Calculations with PBEsol in VASP give the mean nearest-neighbour distance, formation energy and density of the 15 crystals that contain nitrogen listed below. The mean atomic mass is not a calculated result. It follows directly from the formula.

```
crystal             mean nearest-neighbour distance (Å)  formation energy (eV/atom)  mean atomic mass (u)  density (g/cm³)
Hf4Nb2CN5 (P-3m1)                                2.2103                      -1.556                  81.8           12.179
HfWN2O2 (Pc)                                     1.9798                      -1.887                  70.4           10.905
Hf3Ti5N4 (Amm2)                                  2.0989                      -1.438                  69.2            8.731
ZrNbMo2N4 (Cmmm)                                 2.1716                      -0.939                  54.0            8.549
Hf2Si3N5 (I4/mmm)                                1.8962                      -0.760                  51.1            8.361
ZrNb7N8 (P2/m)                                   2.1653                      -1.314                  53.4            8.312
HfTi5N6 (C2/m)                                   2.0899                      -1.942                  41.8            7.154
La5AsN4 (C2/m)                                   2.5647                      -1.344                  82.5            6.731
ZrV4N5 (Immm)                                    2.0286                      -1.280                  36.5            6.571
BSbN2 (P-4m2)                                    1.7839                       0.250                  40.1            6.459
V2N (I4_1/amd)                                   1.9304                      -1.016                  38.6            6.142
MnCdSn2P2N2 (P3m1)                               2.1547                       0.215                  61.8            5.779
Zr4Al2CN (P-31m)                                 2.4414                      -0.986                  55.6            5.586
Sc2InBN4 (P4/mmm)                                1.8406                      -0.603                  33.9            5.061
Mg2ZnN2 (I4/mmm)                                 1.9590                      -0.566                  28.4            3.980
```

Of all entries, La5AsN4 shows the largest mean nearest-neighbour distance and BSbN2 the smallest mean nearest-neighbour distance. As a rule, though not without exceptions, a higher mean atomic mass goes with a larger mean nearest-neighbour distance in this table. HfWN2O2 and ZrNb7N8 go against the tendency. With 70.4 u against 53.4 u, the mean atomic mass of HfWN2O2 is higher, while its mean nearest-neighbour distance, 1.9798 Å, is smaller than that of ZrNb7N8, 2.1653 Å.